The table collects HSE06 results from VASP for the minimum direct gaps of 8 crystals that contain hafnium. All crystal structures are relaxed beforehand with r2SCAN. Only the mean atomic mass derives from the formula itself, not from the calculations.

```
crystal     structure  mean atomic mass (u)  minimum direct gap (eV)
ZrHfN2O          I4mm                  62.7                    3.203
HfGeO4           Cmmm                  52.5                    3.392
ZrHfTi2O8        C222                  41.1                    3.747
ZrHfTi2O8        Cmm2                  41.1                    4.020
Hf2SnPb3O9       Amm2                  82.8                    4.023
HfTiPb2O6        I4mm                  73.7                    4.132
HfSi2GeO8        Immm                  36.3                    4.472
HfO2             Pbca                  70.2                    5.975
```

The largest minimum direct gap belongs to HfO2, with 5.975 eV. At the other end, the minimum direct gap of ZrHfN2O is smallest, with 3.203 eV. No consistent trend links the minimum direct gap to the mean atomic mass among the crystals listed.